Using VASP, the band gap and ionisation energy of the 9 films with (110) faces collected in this table were computed with PBE. For every crystal, the structure entering these calculations had first been relaxed with PBEsol.

| crystal | crystal structure | film | band gap (eV) | ionisation energy (eV) |
|---|---|---|---|---|
| CaCl2(110) | fluorite | 4.7 Å | 4.8 | 6.6 |
| SiGeO4(110) | C222_1 | 5.0 Å | 4.3 | 8.4 |
| Lu2Si2O7(110) | C2/m | 15.8 Å | 4.2 | 6.6 |
| MgV2O6(110) | C2/m | 6.5 Å | 2.6 | 7.5 |
| MgSiN2(110) | I-42d | 8.1 Å | 2.5 | 5.3 |
| SiO2(110) | C222_1 | 13.1 Å | 1.7 | 6.5 |
| CdGeP2(110) | I-42d | 4.0 Å | 1.3 | 5.6 |
| NaAgO(110) | half-Heusler | 5.9 Å | 0.4 | 3.7 |
| GaP(110) | zinc blende | 5.8 Å | 0.4 | 5.4 |

Crystals with a higher ionisation energy tend to have a larger band gap as well. One deviation concerns CdGeP2(110) and MgSiN2(110), where the ionisation energy is higher for CdGeP2(110) (5.6 eV, compared with 5.3 eV for MgSiN2(110)) but the band gap of CdGeP2(110) (1.3 eV) is smaller than that of MgSiN2(110) (2.5 eV). The crystals MgSiN2(110) and GaP(110) have almost the same ionisation energy, 5.3 eV and 5.4 eV, but clearly different values of band gap, 2.5 eV and 0.4 eV.